I calculated the minimum direct gaps of 11 crystals that contain silicon with rSCAN, using GPAW, and collected the results in the following table. Before these calculations, all structures had been relaxed with PBE. The mean atomic mass was not calculated in the runs. It was worked out from the chemical formula.

```
crystal            mean atomic mass (u)  minimum direct gap (eV)
Si3Ge4Sn (Amm2)                      62                    0.173
ZnIn4SiN6 (Cm)                       53                    0.343
SiGe (Pmma)                          50                    0.814
HfSiO4 (P2_1/c)                      45                    3.557
HfSi2SnO8 (Immm)                     40                    3.013
Si4Ge (C2/m)                         37                    1.126
ZrSi2C3 (P6_3mc)                     31                    0.886
Si14GeC (P-42m)                      30                    0.487
Si3GeC4 (P3m1)                       26                    3.015
SiC (zinc blende)                    20                    5.057
SiO2 (P3_221)                        20                    6.629
```

SiO2 came out with the largest minimum direct gap, 6.629 eV, and Si3Ge4Sn with the smallest minimum direct gap, 0.173 eV. Crystals with a larger minimum direct gap tended to have a lower mean atomic mass. The trend was broken by HfSiO4 and Si14GeC: although the minimum direct gap of HfSiO4 (3.557 eV) was larger than that of Si14GeC (0.487 eV), its mean atomic mass (45 u) was higher than that of Si14GeC (30 u). Splitting the table into the 3 crystals that contain oxygen and the rest gave a mean minimum direct gap of 4.400 eV for the first group and 1.488 eV for the second.